### Crystals of space group P3m1 that contain carbon: calculated density of states near the Fermi level, lattice parameter a and formation energy

This table collects calculated density of states near the Fermi level, lattice parameter a and formation energy for 8 crystals of space group P3m1 that contain carbon, obtained with WC in Quantum ESPRESSO. The mean atomic mass follows from the chemical formula alone.

| crystal | DOS within 0.2 eV of the Fermi level (states/eV per atom) | a (Å) | mean atomic mass (u) | formation energy (eV/atom) |
|---|---|---|---|---|
| WMoSiC | 0.35 | 2.972 | 79.97 | -0.102 |
| TaNbMo2C2 | 0.36 | 3.086 | 81.63 | -0.407 |
| Ta2Nb2CN | 0.38 | 3.110 | 95.62 | -0.788 |
| ZrWC | 0.56 | 3.123 | 95.69 | -0.394 |
| TaWSiC | 0.60 | 2.981 | 101.22 | -0.192 |
| Zr2Ta2CN | 0.61 | 3.165 | 95.06 | -0.898 |
| Ti2Ta2CN | 0.67 | 3.047 | 80.61 | -0.961 |
| NbWSiC | 0.67 | 2.982 | 79.21 | -0.191 |

Of all entries, Zr2Ta2CN has the largest lattice parameter a (3.165 Å) and WMoSiC the smallest lattice parameter a (2.972 Å). In general, the lattice parameter a is smaller where the formation energy is higher. The tendency does not hold for ZrWC and Ti2Ta2CN. Although ZrWC has a higher formation energy, -0.394 eV/atom against -0.961 eV/atom, its lattice parameter a of 3.123 Å is larger than the 3.047 Å of Ti2Ta2CN. Averaged over the 3 crystals that contain silicon, the lattice parameter a is 2.978 Å. The remaining crystals average 3.106 Å.